The table below lists the band gaps of 13 crystals that contain arsenic, calculated with HSE06 in VASP 6.6.1. All crystal structures had first been relaxed with PBEsol, and the calculations were then carried out on those structures. Only the mean atomic mass stands apart from the calculated values, because it is determined by the formula.

```
crystal               mean atomic mass (u)  band gap (eV)
ZnSn5BiAsP2 (Amm2)                  100.48          0.000
AlSb3As3P (Pm)                       81.00          0.000
AlBBiAs (P3m1)                       80.42          0.000
ZnCdAsI (R3m)                        94.90          0.524
Ga2InSbAs2 (I-4m2)                   87.64          0.530
Al2SbAs (F-43m)                      62.66          1.237
AlB2AsP2 (I-4m2)                     30.91          1.241
Al4SbAs2P (Pm)                       51.31          1.388
Li3As (P6/mmm)                       23.94          1.508
Al3Ga4InAs8 (Pm)                     67.13          1.535
Al3In3SbAs3P2 (P31m)                 69.49          1.607
Al2In2AsP3 (P3m1)                    56.43          2.166
Al2InAsP2 (I-4m2)                    50.94          2.249
```

- The crystals Al2SbAs and AlB2AsP2 have nearly the same band gap, 1.237 eV and 1.241 eV, yet their mean atomic mass differs clearly, at 62.66 u for Al2SbAs and 30.91 u for AlB2AsP2.
- In most cases, a crystal with a larger band gap has a lower mean atomic mass, though this should be read as a tendency rather than a strict rule.
- Al3In3SbAs3P2 is one case that doesn't fit. Its band gap of 1.607 eV is larger than the 1.241 eV of AlB2AsP2. Its mean atomic mass of 69.49 u is higher than the 30.91 u of AlB2AsP2.
- If we separate out the 5 crystals that contain indium, their mean band gap comes to 1.617 eV, compared with 0.737 eV for the others.